We use LAMMPS to calculate, with rigid-ion Morse, the mean nearest-neighbour distance and density of 9 crystals of space group Imma that contain oxygen. The table collects the results. We obtain the mean atomic mass from the formula alone, not from the calculations.

```
crystal    mean nearest-neighbour distance (Å)  density (g/cm³)  mean atomic mass (u)
MgAl2O4                                   1.81             3.70                  20.3
ScAlO3                                    1.94             4.06                  24.0
TiZnO3                                    1.94             5.26                  32.2
LiTiCrO4                                  1.95             3.81                  24.4
BaZrGe2O7                                 1.96             6.17                  44.2
Mg2TiO4                                   1.96             3.47                  22.9
BaZrTi2O7                                 2.01             5.21                  39.7
Zn2SnO4                                   2.02             6.58                  44.8
CaZrO3                                    2.14             4.51                  35.9
```

Crystals with a higher mean atomic mass mostly have a larger mean nearest-neighbour distance as well. Compare TiZnO3 and Mg2TiO4. The mean atomic mass of TiZnO3 is higher, 32.2 u against 22.9 u, but its mean nearest-neighbour distance is smaller: 1.94 Å against 1.96 Å. The mean nearest-neighbour distance is largest for CaZrO3 and smallest for MgAl2O4: 2.14 Å against 1.81 Å.